**Table of calculated net spin moments per atom for crystals that contain platinum**

For 13 crystals that contain platinum, the net spin moments per atom were calculated with TPSS using VASP. The results are collected in the following table. All calculations were performed on structures that had been relaxed beforehand with PBEsol. The mean atomic mass listed in the table is not a result of the calculations but follows directly from the chemical formula.

| crystal | mean atomic mass (u) | net moment per atom (μB) |
|---|---|---|
| MnAl5Co2NiPt (Pm) | 56 | 0.07 |
| Fe2Ni9Pt (Cmmm) | 70 | 0.98 |
| FeNi6Pt (Fm-3m) | 75 | 0.87 |
| FeCo3Ni3Pt (P-4m2) | 75 | 1.26 |
| Co3Ni3CuPt (P-4m2) | 76 | 0.91 |
| Fe3Pt (Cu3Au type) | 91 | 2.08 |
| FeCoNiPt (Cm) | 92 | 1.33 |
| Ni3Pt (Cu3Au type) | 93 | 0.61 |
| Mn2GaPt (Pmmm) | 94 | 0.00 |
| Fe7Ni3Pt4 (Pm) | 96 | 1.62 |
| Fe2Ni2PdPt3 (Pmmm) | 115 | 1.19 |
| NiPt (R-3m) | 127 | 0.52 |
| FePt3 (Cmmm) | 160 | 1.02 |

No crystal in the table exceeds the net spin moment per atom of Fe3Pt, which is 2.08 μB, and none falls below that of Mn2GaPt, which is 0.00 μB. No clear relation between the mean atomic mass and the net spin moment per atom can be seen in this table. The mean net spin moment per atom is 1.29 μB for the 8 crystals that contain iron and 0.42 μB for all other crystals in the table.